We report calculated density and net spin moment per atom for 6 crystals of space group Amm2. Calculations used PBE in GPAW.

| crystal | density (g/cm³) | net moment per atom (μB) |
|---|---|---|
| Ba3ZrRuSnO9 | 6.7 | 0.14 |
| MgFeSn2H6 | 4.5 | 0.15 |
| La2Ga4FeNi | 6.8 | 0.25 |
| FeNiB2 | 7.0 | 0.29 |
| Mn3Cu3Sn2 | 8.3 | 1.04 |
| MnFeCoPd | 8.6 | 2.18 |

The data show a general trend of density rising with net spin moment per atom. For MgFeSn2H6 and Ba3ZrRuSnO9 the trend does not hold: MgFeSn2H6 has the larger net spin moment per atom (0.15 μB, 0.14 μB for Ba3ZrRuSnO9), and its density of 4.5 g/cm³ is lower than the 6.7 g/cm³ of Ba3ZrRuSnO9. The density of MnFeCoPd, 8.6 g/cm³, is the maximum of the set. The minimum, 4.5 g/cm³, belongs to MgFeSn2H6.